**Sheets that contain sulfur: layer spacing and interlayer binding energy**

Given: the layer spacing and interlayer binding energy of 13 sheets that contain sulfur, as calculated with PET-OMat-S+D3(BJ) in UPET 0.3.1.

| crystal | form | layer spacing (Å) | binding energy of the two layers (J/m²) |
|---|---|---|---|
| HfSeS | turned 180°, Se over S | 6.54 | 0.246 |
| GaInSeS | parallel, Se over a hollow | 8.01 | 0.298 |
| PtSeS | parallel, Se over Se | 4.87 | 0.613 |
| SiS2 | turned 180°, S over a deeper S | 5.79 | 0.315 |
| In2SeS | turned 180°, Se over a hollow | 8.12 | 0.295 |
| GeSeS | turned 180°, S over S | 5.99 | 0.322 |
| GaInS2 | parallel, S over In | 7.88 | 0.287 |
| GaInTeS | turned 180°, S over Te | 8.87 | 0.188 |
| WSeS | parallel, Se over S | 6.78 | 0.393 |
| MoS2 | turned 180°, S over S | 6.58 | 0.343 |
| WTeS | parallel, S over W | 6.43 | 0.590 |
| SnSeS | parallel, Se over S | 6.69 | 0.199 |
| Bi2Se2S | parallel, Se over Se | 10.39 | 0.177 |

Where the interlayer binding energy is higher, the layer spacing tends to be smaller. GaInSeS breaks this tendency: its interlayer binding energy is higher than that of HfSeS (0.298 J/m² against 0.246 J/m²), yet its layer spacing is larger (8.01 Å against 6.54 Å). Averaged over the 4 crystals that contain indium, the layer spacing is 8.22 Å, against 6.67 Å for the others. Bi2Se2S has the largest layer spacing in the table, 10.39 Å. PtSeS has the smallest layer spacing, 4.87 Å.